**Results for crystals of space group I4/mcm, density, mean nearest-neighbour distance and minimum direct gap**

This log entry collects the density, mean nearest-neighbour distance and minimum direct gap of 10 crystals of space group I4/mcm, calculated at the PBE level in CP2K. The mean atomic mass follows from the formula alone and is not an output of the runs.

\begin{tabular}{lrrrr}
\hline
crystal & mean atomic mass (u) & density (g/cm³) & mean nearest-neighbour distance (Å) & minimum direct gap (eV) \\
\hline
CaTiO3 & 27 & 3.930 & 2.0598 & 2.2 \\
ScAlO3 & 24 & 4.158 & 1.9215 & 2.8 \\
RbInTe2 & 114 & 4.896 & 3.0940 & 1.2 \\
YAlO3 & 33 & 5.293 & 1.9780 & 3.7 \\
KBa4Bi3O & 137 & 5.660 & 2.9670 & 0.8 \\
LaAlO3 & 43 & 6.347 & 2.0466 & 3.5 \\
MgPbSe2 & 97 & 6.388 & 2.8123 & 0.1 \\
MgHfO3 & 50 & 6.745 & 2.1036 & 2.2 \\
ScBiO3 & 60 & 7.449 & 2.1636 & 1.1 \\
GaBiO3 & 65 & 8.914 & 2.1005 & 1.3 \\
\hline
\end{tabular}

The largest minimum direct gap in the table belongs to YAlO3 (3.7 eV), the smallest minimum direct gap to MgPbSe2 (0.1 eV). On the whole, minimum direct gap and mean nearest-neighbour distance move in opposite directions. Where the minimum direct gap is larger, the mean nearest-neighbour distance is mostly smaller. An exception is RbInTe2 against MgPbSe2. Its minimum direct gap is larger (1.2 eV against 0.1 eV), yet its mean nearest-neighbour distance is larger (3.0940 Å against 2.8123 Å). Among the 3 crystals that contain aluminium, the mean minimum direct gap comes to 3.3 eV, while the others have a mean of 1.3 eV.